# Crystals of three elements: band gaps

Here are band gaps for 13 crystals of three elements. The calculations used HSE06@PBE and were carried out in GPAW 26.7.0. Before these calculations, all structures had been relaxed with PBEsol. Unlike the other columns, the mean atomic mass needs no calculation. It is fixed by the formula.

\begin{tabular}{lrrr}
\hline
crystal & structure & mean atomic mass (u) & band gap (eV) \\
\hline
YTaS4 & P2/c & 66.35 & 1.98 \\
YGa7P8 & P3m1 & 51.55 & 1.65 \\
KPbCl3 & cubic perovskite & 70.53 & 2.52 \\
HgPtO2 & P2\_1/c & 106.92 & 1.32 \\
MgCdS2 & P4/mmm & 50.21 & 1.08 \\
TaPO5 & P4/nmm & 41.70 & 5.66 \\
KMgAs & P6\_3mc & 46.11 & 0.99 \\
Cs3RbF4 & Pm-3m & 70.02 & 7.36 \\
HfSi3O8 & P3 & 32.56 & 6.77 \\
Cs2HgTe2 & Pbam & 144.32 & 2.56 \\
Cs2IBr & Heusler & 118.16 & 5.30 \\
Cs3AgO & P6\_3/mmc & 104.52 & 2.59 \\
LaOF & half-Heusler & 57.97 & 7.13 \\
\hline
\end{tabular}

The band gap ranges from 0.99 eV for KMgAs to 7.36 eV for Cs3RbF4. In this table, mean atomic mass and band gap show no clear relation.